Films that contain phosphorus: electron affinity, minimum direct gap and ionisation energy

Using VASP with r2SCAN, electron affinity, minimum direct gap and ionisation energy were computed for 8 films that contain phosphorus, and these values make up the table below. The crystal structures used here had previously been relaxed with PBE.

\begin{tabular}{lrrrrr}
\hline
crystal & crystal structure & film & electron affinity (eV) & minimum direct gap (eV) & ionisation energy (eV) \\
\hline
Ga5As2P3(100) & I-4m2 & 5.9 Å & 4.83 & 1.07 & 5.41 \\
In5As2P3(11-20) & R3m & 6.4 Å & 4.43 & 1.11 & 5.31 \\
InP(110) & zinc blende & 6.3 Å & 4.48 & 1.37 & 5.43 \\
BaZnPF(100) & P4/nmm & 6.3 Å & 2.80 & 1.14 & 3.85 \\
Al4Bi2SbP(11-20) & P3m1 & 8.7 Å & 3.71 & 1.27 & 4.91 \\
K3P(0001) & P6\_3/mmc & 15.2 Å & 1.55 & 0.61 & 2.06 \\
SrCuP(11-20) & P6\_3/mmc & 4.1 Å & 2.28 & 1.13 & 3.40 \\
Al2PN(11-20) & P3m1 & 8.7 Å & 3.74 & 1.53 & 5.27 \\
\hline
\end{tabular}

Next, set electron affinity against ionisation energy. On the whole, the crystals with a larger electron affinity are those with a higher ionisation energy. Against the tendency, Ga5As2P3(100) combines a larger electron affinity than InP(110) (4.83 eV against 4.48 eV) with an ionisation energy that is lower (5.41 eV against 5.43 eV). Reading down the column, Ga5As2P3(100) has the largest electron affinity, 4.83 eV, and K3P(0001) the smallest, 1.55 eV.